Crystals that contain nitrogen: formation energy and mean nearest-neighbour distance

Listed below are 9 crystals that contain nitrogen together with their formation energy and mean nearest-neighbour distance. All values were obtained from rev-vdW-DF2 calculations performed in VASP 6.6.1.

| crystal | structure | formation energy (eV/atom) | mean nearest-neighbour distance (Å) |
|---|---|---|---|
| B6SbN5 | R32 | −0.38 | 1.548 |
| Al2B4PN5 | Amm2 | −0.61 | 1.556 |
| ZrMoN2 | P-6 | −1.21 | 2.099 |
| In2B2PN3 | P-6m2 | 1.81 | 2.120 |
| MoN | WC type | −0.52 | 2.179 |
| Ta4WN4Cl4 | P3m1 | −0.53 | 2.215 |
| Ta2NbN3 | R32 | −1.32 | 2.225 |
| In2NCl | Pmn2_1 | −0.23 | 2.374 |
| Sn6N | P-31c | 0.21 | 2.461 |

In this table, the mean nearest-neighbour distance and the formation energy show no clear relation. The mean nearest-neighbour distance ranges from 1.548 Å for B6SbN5 to 2.461 Å for Sn6N.